# Calculated values of formation energy, volume per atom and density, crystals of space group Immm

Values of formation energy, volume per atom and density were calculated for 9 crystals of space group Immm using r2SCAN in the unnamed plane-wave code and are tabulated here. Mean atomic masses are taken from the chemical formulas, not from the calculations.

\begin{tabular}{lrrrr}
\hline
crystal & formation energy (eV/atom) & volume per atom (Å³) & density (g/cm³) & mean atomic mass (u) \\
\hline
Zr4NbO10 & -3.45 & 10.8 & 6.307 & 41.2 \\
Zr2TiO6 & -3.44 & 10.4 & 5.788 & 36.3 \\
HfTi3O8 & -3.41 & 10.9 & 5.694 & 37.5 \\
TaNbP2O8 & -2.14 & 9.5 & 6.772 & 38.6 \\
La2TaN3O & -2.02 & 14.9 & 8.254 & 73.8 \\
Ir3SnO8 & -1.12 & 11.0 & 10.346 & 68.6 \\
TaNb2P3 & -0.65 & 16.3 & 7.824 & 76.6 \\
YCr2B6 & -0.55 & 9.1 & 5.233 & 28.6 \\
Rh2Ir & -0.02 & 13.9 & 15.895 & 132.7 \\
\hline
\end{tabular}

The volume per atom ranges from 9.1 Å³ for YCr2B6 to 16.3 Å³ for TaNb2P3. The mean atomic mass mostly increases along with the volume per atom, with some exceptions. Compare Zr2TiO6 and TaNbP2O8: the volume per atom is 10.4 Å³ for Zr2TiO6 and 9.5 Å³ for TaNbP2O8, so Zr2TiO6 has the larger volume per atom. Its mean atomic mass is nevertheless lower, at 36.3 u against 38.6 u.